**Table of minimum direct gap, electron affinity and ionisation energy for films that contain oxygen**

For 19 films that contain oxygen, minimum direct gap, electron affinity and ionisation energy were computed at the PBE level with GPAW 26.7.0, as listed below. Geometry relaxation was done separately, with PBEsol.

| crystal | crystal structure | film | minimum direct gap (eV) | electron affinity (eV) | ionisation energy (eV) |
|---|---|---|---|---|---|
| PbO2(100) | Pbcn | 7.6 Å | 0.54 | 7.085 | 7.5 |
| SnSiO4(100) | Pmn2_1 | 5.9 Å | 1.36 | 5.898 | 7.3 |
| MgZn3O4(11-20) | P3m1 | 4.9 Å | 1.92 | 3.939 | 5.8 |
| ScGa2InO6(10-10) | P-3m1 | 8.6 Å | 1.93 | 4.537 | 6.4 |
| TiO2(100) | rutile | 11.5 Å | 2.00 | 5.611 | 7.6 |
| Cd2As2O7(110) | C2/m | 16.4 Å | 2.04 | 5.262 | 7.0 |
| MgSnO3(11-20) | R-3 | 5.3 Å | 2.07 | 4.865 | 6.9 |
| Ta2O5(100) | Pmmn | 5.8 Å | 2.60 | 3.934 | 6.1 |
| Zr3Hf2O10(001) | – | 8 Å, Hf at the surface | 3.10 | 2.276 | 5.3 |
| ZrSiO4(100) | I-4m2 | 7.4 Å | 3.50 | 2.620 | 5.8 |
| LiGeBO4(100) | I-4 | 11.3 Å | 3.63 | 3.619 | 7.2 |
| ScAlO3(11-20) | R3c | 7.6 Å | 3.69 | 2.939 | 6.6 |
| AlPO4(100) | I-4 | 7.6 Å | 3.72 | 4.373 | 8.1 |
| Y2HfSiO7(010) | Cm | 13.8 Å | 4.04 | 1.664 | 5.6 |
| TaAlO4(010) | Pbcn | 5.6 Å | 4.36 | 3.186 | 7.5 |
| GaPO4(110) | C222_1 | 5.0 Å | 4.62 | 3.545 | 8.1 |
| Li2CO3(001) | C2/c | 5.6 Å | 5.07 | 1.016 | 6.0 |
| SiO2(100) | P4_12_12 | 5.0 Å | 5.82 | 2.744 | 8.5 |
| BeO(11-20) | wurtzite | 5.4 Å | 6.50 | 0.574 | 7.1 |

BeO(11-20) has the largest minimum direct gap in the table, 6.50 eV, and PbO2(100) the smallest, 0.54 eV. The electron affinity and the minimum direct gap tend to move in opposite directions across the table. Compare GaPO4(110) with Zr3Hf2O10(001): electron affinity 3.545 eV and 2.276 eV, minimum direct gap 4.62 eV and 3.10 eV. Here the larger electron affinity comes with the larger minimum direct gap.